### Crystals of four elements and their formation energy and band gap

We consider here 6 crystals of four elements, whose formation energy and band gap were computed with PBEsol in Quantum ESPRESSO and are listed in the table that follows.

| crystal | formation energy (eV/atom) | band gap (eV) |
|---|---|---|
| AlGa4SbAs4 (R3m) | -0.28 | 0.00 |
| Mn4ZnCuO8 (F-43m) | -1.56 | 0.00 |
| LiAuPbN2 (P-4m2) | 0.69 | 0.00 |
| Y2Sc2InN5 (I4mm) | -1.50 | 0.23 |
| AlGa2BP4 (Cm) | -0.32 | 0.80 |
| AlGa4AsP4 (Cm) | -0.42 | 1.40 |

For the other crystals the mean band gap is 0.08 eV, while for the 3 that contain gallium it is 0.73 eV. One looks in vain here for a systematic link between the band gap and the formation energy. Whether each of these crystals can be prepared is not something these calculations can establish, and a number of them exist only in theory.